**Films that contain copper: calculated work function and surface energy**

This memo covers 10 films that contain copper. Their work function and surface energy come from PBEsol calculations run in GPAW and are given in the table that follows.

```
crystal	crystal structure	film	work function (eV)	surface energy (J/m²)
Ti4CuAg(110)	P4/mmm	6.2 Å	3.99	2.15
Cu2Pt(001)	I4/mmm	9.8 Å	4.52	1.87
CoCu3(110)	P4/mmm	7.0 Å	4.65	2.01
NiCu(001)	P4/nmm	21.1 Å	4.75	1.82
Zr2Hf2CuAu(100)	C2/m	22.5 Å	3.96	2.50
Al3NiCuPt(110)	P4mm	6.3 Å	4.74	1.34
AlNiCu(100)	I4mm	4.4 Å	4.49	2.18
CuAu3(110)	P4/mmm	6.1 Å	5.11	1.29
Ti2Cu(100)	I4/mmm	7.2 Å	3.58	2.32
CsCoCuS2(100)	I-4m2	3.8 Å	4.04	0.39
```

In most rows, a higher surface energy is paired with a smaller work function. Treat this as a tendency, not a rule. When CoCu3(110) and CsCoCuS2(100) are compared, the tendency is reversed: CoCu3(110) has the higher surface energy, 2.01 J/m² against 0.39 J/m², yet its work function is larger, 4.65 eV against 4.04 eV.